**Distance to the site's neighbours and density of states near the Fermi level for a set of point defects in crystals that contain indium**

For this exercise we computed the distance to the site's neighbours and density of states near the Fermi level of 8 point defects in crystals that contain indium with LDA, using the unnamed code, and collected the results in the following table.

```
crystal      crystal structure                                          defect  mean distance to neighbours (Å)  DOS within 0.4 eV of the Fermi level (states/eV per atom)
GaInSbAs                   R3m                      Be-doped, cell of 28 atoms                            2.377                                                        0.1
Al2InBSb4                  R3m                      Be-doped, cell of 32 atoms                            2.526                                                        0.1
YIn3N4                   Pm-3m                      Si-doped, cell of 32 atoms                            2.549                                                        0.2
Al3GaIn2As6               C2/m                      Ge-doped, cell of 36 atoms                            2.836                                                        0.4
InTe                    I4/mmm  12.5% P, +1% biaxial strain in the (001) plane                            2.848                                                        0.4
In2Au             antifluorite                      Hg-doped, cell of 24 atoms                            2.887                                                        0.3
Nb3In                    Pm-3n                      Pb-doped, cell of 32 atoms                            2.943                                                        1.3
In                         fcc                      Ga-doped, cell of 27 atoms                            3.209                                                        0.4
```

Crystals with a larger distance to the site's neighbours tend to have a higher density of states near the Fermi level as well. Contrary to this tendency, Hg-doped In2Au has a larger distance to the site's neighbours than Ge-doped Al3GaIn2As6 (2.887 Å against 2.836 Å), while its density of states near the Fermi level is lower (0.3 states/eV per atom against 0.4 states/eV per atom).